Crystals with the bcc structure: density, density of states near the Fermi level, lattice parameter a and Fermi velocity

This table collects 9 crystals with the bcc structure together with their density, density of states near the Fermi level, lattice parameter a and Fermi velocity. The values come from calculations with r2SCAN+rVV10, run in VASP 6.6.1.

| crystal | density (g/cm³) | DOS within 0.2 eV of the Fermi level (states/eV per atom) | a (Å) | mean Fermi velocity (×10⁵ m/s) |
|---|---|---|---|---|
| Nb | 8.50 | 1.5 | 3.31 | 5.809 |
| Mo | 10.21 | 0.6 | 3.15 | 8.364 |
| Al | 2.79 | 0.4 | 3.18 | 16.534 |
| Ru | 12.12 | 1.8 | 3.03 | 3.993 |
| W | 19.48 | 0.4 | 3.15 | 8.620 |
| Fe | 7.99 | 0.7 | 2.85 | 4.433 |
| Ni | 9.29 | 1.1 | 2.76 | 3.865 |
| Cr | 7.74 | 0.6 | 2.81 | 5.687 |
| K | 0.87 | 0.7 | 5.30 | 9.155 |

As a general tendency, the Fermi velocity is lower where the density of states near the Fermi level is higher. The trend is not followed by Nb and Fe. The density of states near the Fermi level of Nb is higher (1.5 states/eV per atom, against 0.7 states/eV per atom for Fe), while the Fermi velocity of Nb, at 5.809 ×10⁵ m/s, is higher than the 4.433 ×10⁵ m/s of Fe.